Calculated mean nearest-neighbour distance, longitudinal speed of sound and Debye temperature for crystals of space group Amm2 that contain oxygen

What follows are calculated mean nearest-neighbour distance, longitudinal speed of sound and Debye temperature for 14 crystals of space group Amm2 that contain oxygen. I did the calculations in SevenNet at the SevenNet-0 level.

| crystal | mean nearest-neighbour distance (Å) | longitudinal speed of sound (km/s) | elastic Debye temperature (K) |
|---|---|---|---|
| Ca8Bi3SbO2 | 2.720 | 3.79 | 230 |
| SrCa5GeSnO2 | 2.600 | 5.01 | 333 |
| SrCaHf2O6 | 2.164 | 5.42 | 419 |
| SrCaTa2O6 | 2.156 | 5.07 | 372 |
| CaZr2PbO6 | 2.128 | 5.16 | 374 |
| Sr2HfTiO6 | 2.090 | 6.10 | 480 |
| Sc4ZrHfO10 | 2.058 | 7.07 | 496 |
| Ti2Pb2SO5 | 2.051 | 3.94 | 281 |
| Mg3CdCu4O8 | 2.000 | 5.32 | 404 |
| BaCaTi4Pb2O12 | 1.993 | 4.44 | 359 |
| KZr2AlO6 | 1.984 | 5.54 | 351 |
| MgGeSnO5 | 1.960 | 6.71 | 503 |
| Li8GePbO8 | 1.915 | 5.35 | 447 |
| MgSiSnO5 | 1.885 | 7.37 | 560 |

Where the Debye temperature is higher, the longitudinal speed of sound is mostly higher as well. I'd point out CaZr2PbO6 and KZr2AlO6 as a counterexample. CaZr2PbO6 has a Debye temperature of 374 K and KZr2AlO6 one of 351 K, while their longitudinal speeds of sound are 5.16 km/s and 5.54 km/s, so the longitudinal speed of sound of CaZr2PbO6 is lower. The spread in Debye temperature is set by MgSiSnO5, at 560 K, and Ca8Bi3SbO2, at 230 K. If I take only the 3 crystals that contain magnesium, the Debye temperature averages 489 K. The others average 377 K.